Crystals that contain calcium compared by volume per atom, birefringence, maximum zone-centre phonon frequency without LO shift and refractive index

Calculations with r2SCAN in the unnamed code give the volume per atom, birefringence, maximum zone-centre phonon frequency without LO shift and refractive index shown here. The set holds 6 crystals that contain calcium.

```
crystal                    volume per atom (Å³)  birefringence, extraordinary less ordinary index  max. phonon at Γ, no LO shift (cm⁻¹)  long-wavelength refractive index
CsCaBr3 (P6_3/mmc)                       37.984                                              0.02                                   282                              1.67
CsCaF3 (cubic perovskite)                18.433                                              0.00                                   370                              1.51
CaF2 (P-62m)                             12.118                                             −0.01                                   434                              1.53
CaLiF3 (cubic perovskite)                10.091                                              0.00                                   591                              1.52
Ca2SiGeN4 (I-4)                          12.536                                             −0.05                                   855                              2.22
Ca2SiGeO6 (Fm-3m)                         9.729                                              0.00                                   919                              1.93
```

The largest volume per atom belongs to CsCaBr3 (37.984 Å³). The smallest volume per atom belongs to Ca2SiGeO6 (9.729 Å³). There is a tendency here. Crystals with a higher maximum zone-centre phonon frequency without LO shift mostly show a smaller volume per atom. Not every crystal fits. Ca2SiGeN4 has a higher maximum zone-centre phonon frequency without LO shift than CaF2 (855 cm⁻¹ against 434 cm⁻¹), but a larger volume per atom (12.536 Å³ against 12.118 Å³).